The table lists the mean nearest-neighbour distance and band gap of 10 crystals of space group Pmn2_1 that contain oxygen, calculated with r2SCAN in the unnamed code. The mean atomic mass is not a calculated result. It follows from the formula.

```
crystal   mean nearest-neighbour distance (Å)  band gap (eV)  mean atomic mass (u)
HfWO4                                  2.0065           0.00                    71
NbVO4                                  1.9010           0.00                    35
V2RuWO10                               1.7520           0.00                    39
TiV2WO10                               1.7354           1.58                    35
HgSO4                                  1.6105           1.99                    49
YSc3O6                                 2.1225           3.08                    32
SiGeO4                                 1.8081           3.89                    27
CdSO4                                  1.6063           4.00                    35
ScTaO4                                 1.9089           4.65                    48
YTaO4                                  1.9405           4.97                    56
```

Crystals that contain vanadium (3 of them) average 0.53 eV in band gap, compared with 3.23 eV for the remaining entries. The mean nearest-neighbour distance varies without a clear pattern when the crystals are ordered by band gap.